Young's modulus, mean nearest-neighbour distance and elastic constant C13 of crystals that contain platinum

Calculated values (PET-MAD-S 1.6, UPET 0.3.1) of the Young's modulus, mean nearest-neighbour distance and elastic constant C13 for 17 crystals that contain platinum follow. No calculation lies behind the mean atomic mass. The formula fixes it.

```
crystal       structure  Young's modulus (GPa)  mean nearest-neighbour distance (Å)  C13 (GPa)  mean atomic mass (u)
BaPtPb            P-6m2                   32.8                                 3.04      32.28                   180
Sr2LiPt             R3m                   30.5                                 2.89      10.74                    94
AuPt            WC type                   92.8                                 2.80     127.61                   196
Pt5Rh            P4/mmm                  133.5                                 2.75     192.38                   180
NaPdPtSb           P3m1                   44.5                                 2.71      54.41                   112
La2Al3Ga3Pt4     P6/mmm                  132.7                                 2.71      67.75                   112
ZnPtSn2           P-3m1                   70.1                                 2.67      44.00                   124
HfPt4Ge           P-6m2                   84.5                                 2.65     114.05                   172
AlCuPt2           I-4m2                  130.6                                 2.64     151.79                   120
LaAl3Pt            I4mm                   97.5                                 2.62      64.39                    83
Al2PtRu          P4/mmm                  282.1                                 2.61     133.71                    88
AlCu2Pt           P-3m1                  173.2                                 2.58      95.01                    87
Ga3Pt2Sn            R3m                   48.1                                 2.58      90.60                   120
TaPtMo2        P4_2/mmc                  207.2                                 2.56     134.01                   142
Cu2PtRh            P4mm                  221.7                                 2.56     157.14                   106
TiPtMo2        P4_2/mmc                  196.5                                 2.55     146.69                   109
Al4CuPt            R-3m                  125.5                                 2.51      71.21                    61
```

Young's modulus and elastic constant C13 tend to rise together in this table. An exception: Al2PtRu, with Young's modulus 282.1 GPa, has an elastic constant C13 of 133.71 GPa, while Pt5Rh, with Young's modulus 133.5 GPa, has 192.38 GPa. So Al2PtRu has the higher Young's modulus, but its elastic constant C13 is lower.